# Exercise: volume per atom, density of states near the Fermi level and density for crystals that contain tantalum

We look at 9 crystals that contain tantalum. The table gives their volume per atom, density of states near the Fermi level and density. The values were calculated in Quantum ESPRESSO 7.5 with PBE. The mean atomic mass was worked out from the formula. It is not a result of the calculations.

| crystal | structure | volume per atom (Å³) | DOS within 0.2 eV of the Fermi level (states/eV per atom) | density (g/cm³) | mean atomic mass (u) |
|---|---|---|---|---|---|
| ZrTa2NbN4 | Cmmm | 11.06 | 0.390 | 11.30 | 75.26 |
| TaNbO4 | Cmmm | 12.00 | 0.499 | 7.79 | 56.31 |
| Ca2TiTaO6 | I4/m | 12.08 | 0.262 | 5.57 | 40.50 |
| TaSiC2 | P-4m2 | 12.49 | 0.526 | 7.75 | 58.26 |
| TaHgO3 | cubic perovskite | 13.18 | 0.311 | 10.82 | 85.91 |
| Ta2N | P6_3/mmc | 13.57 | 0.508 | 15.33 | 125.30 |
| TaNbRu2 | I4/mmm | 15.99 | 1.093 | 12.35 | 119.00 |
| Ta3NbWMo3 | Cmm2 | 16.87 | 0.706 | 13.63 | 138.43 |
| ZrTaF6 | Fm-3m | 18.23 | 0.874 | 4.40 | 48.27 |

The volume per atom and the density of states near the Fermi level mostly rise together. A crystal with a larger volume per atom usually has a higher density of states near the Fermi level. Not every pair follows the trend. Take Ca2TiTaO6 and ZrTa2NbN4, with a volume per atom of 12.08 Å³ and 11.06 Å³. The density of states near the Fermi level values are 0.262 states/eV per atom and 0.390 states/eV per atom. So the density of states near the Fermi level of Ca2TiTaO6 is lower, against the trend.

The volume per atom ranges from 11.06 Å³ for ZrTa2NbN4 to 18.23 Å³ for ZrTaF6. The mean volume per atom is 12.42 Å³ for the 3 crystals that contain oxygen. For the others it is 14.70 Å³.